Here are the density and mean nearest-neighbour distance I calculated for 18 crystals of space group P4/mmm that contain oxygen, using PET-OMat-S as implemented in UPET 0.3.1. The mean atomic mass is listed only for reference, since it follows from the formula rather than from the calculations.

| crystal | density (g/cm³) | mean atomic mass (u) | mean nearest-neighbour distance (Å) |
|---|---|---|---|
| CaZrCo2O6 | 5.662 | 35 | 1.989 |
| BaAl2SnO6 | 6.047 | 41 | 2.035 |
| LiMg6MnO8 | 3.633 | 21 | 2.049 |
| KTi2AlO6 | 3.707 | 26 | 2.056 |
| Ca2TiRuO6 | 4.567 | 33 | 2.098 |
| Mg14MnCuO16 | 3.794 | 22 | 2.117 |
| BaCaTi2O6 | 4.931 | 37 | 2.123 |
| GaPb2SbO6 | 8.934 | 70 | 2.134 |
| SrTi2PbO6 | 6.521 | 49 | 2.137 |
| Sr2NbRuO6 | 5.887 | 47 | 2.147 |
| PrAlSO2 | 5.461 | 46 | 2.191 |
| BaSr2Nb3O9 | 5.863 | 49 | 2.216 |
| KHf2BiO6 | 8.326 | 70 | 2.219 |
| Ba2TaSbO6 | 7.183 | 67 | 2.250 |
| Ba3HfSn2O9 | 7.298 | 65 | 2.266 |
| CdNiO2 | 7.143 | 51 | 2.272 |
| HfCdSeO2 | 7.279 | 80 | 2.344 |
| Ba3NiP2O | 4.327 | 78 | 2.526 |

- The mean nearest-neighbour distance ranges from 1.989 Å for CaZrCo2O6 up to 2.526 Å for Ba3NiP2O.
- The mean atomic mass follows the mean nearest-neighbour distance fairly well, in the sense that crystals whose mean nearest-neighbour distance is larger mostly have a higher mean atomic mass too.
- Mg14MnCuO16 and BaAl2SnO6 go against the trend. With a mean nearest-neighbour distance of 2.117 Å, Mg14MnCuO16 lies above BaAl2SnO6 at 2.035 Å, while its mean atomic mass is lower, at 22 u against 41 u.
- BaCaTi2O6 and GaPb2SbO6 have nearly the same mean nearest-neighbour distance, 2.123 Å and 2.134 Å, yet their mean atomic masses differ clearly, at 37 u and 70 u.

Whether all of these crystals can be made is not something these calculations can tell, and some of them exist only on paper so far.